# Results for crystals of space group P4/mmm: Fermi velocity and density of states near the Fermi level

Using VASP at the r2SCAN+rVV10 level, we calculated the Fermi velocity and density of states near the Fermi level of 8 crystals of space group P4/mmm. The values are listed below.

| crystal | mean Fermi velocity (×10⁵ m/s) | DOS within 0.2 eV of the Fermi level (states/eV per atom) |
|---|---|---|
| NbRuMo2 | 3.91 | 1.00 |
| NiRu | 4.13 | 1.20 |
| TaRu | 5.15 | 0.92 |
| HfTaSi2 | 5.42 | 0.47 |
| InNiAu2 | 5.63 | 0.53 |
| NaInO | 6.77 | 0.19 |
| InAgO | 7.05 | 0.16 |
| InAu | 13.03 | 0.26 |

Crystals with a higher density of states near the Fermi level tend to have a lower Fermi velocity, although the trend is not perfect. NiRu and NbRuMo2 go against this tendency. The density of states near the Fermi level is higher for NiRu (1.20 states/eV per atom) than for NbRuMo2 (1.00 states/eV per atom), whereas the Fermi velocity of NiRu, 4.13 ×10⁵ m/s, is higher than that of NbRuMo2, 3.91 ×10⁵ m/s. InAu has the highest Fermi velocity in the table, at 13.03 ×10⁵ m/s, whereas the lowest Fermi velocity belongs to NbRuMo2, at 3.91 ×10⁵ m/s.